For 13 crystals that contain titanium, we calculated the densities of states near the Fermi level with r2SCAN in the unnamed plane-wave code, and the results are listed in the table. Before these calculations, the structures had been relaxed with LDA, which is not the method used for the values here. One column is not a result of the calculations at all: the mean atomic mass is given by the formula.

```
crystal            DOS within 0.2 eV of the Fermi level (states/eV per atom)  mean atomic mass (u)
TiVO3 (R3c)                                                            0.357                    29
HfTiVN3 (P3m1)                                                         0.452                    53
YTiO3 (R3c)                                                            0.266                    37
TiAg (P4/nmm)                                                          0.368                    78
TiCoNiSi6 (I4mm)                                                       0.302                    37
ZrHf2Ti2N5 (R3m)                                                       0.326                    61
TiAlO3 (R3c)                                                           0.504                    25
Ti3NbC4 (P-43m)                                                        0.389                    36
Ti2Sn2Pb3C3 (R3m)                                                      0.443                    99
TiInO3 (R3c)                                                           0.583                    42
TiVO4 (Cmmm)                                                           0.440                    27
Ti2NiCu (P2_1/m)                                                       0.626                    54
TiGaO3 (R3c)                                                           0.531                    33
```

In this table there is no clear relation between mean atomic mass and density of states near the Fermi level. If we sort the table by density of states near the Fermi level, Ti2NiCu comes out on top with 0.626 states/eV per atom and YTiO3 at the bottom with 0.266 states/eV per atom.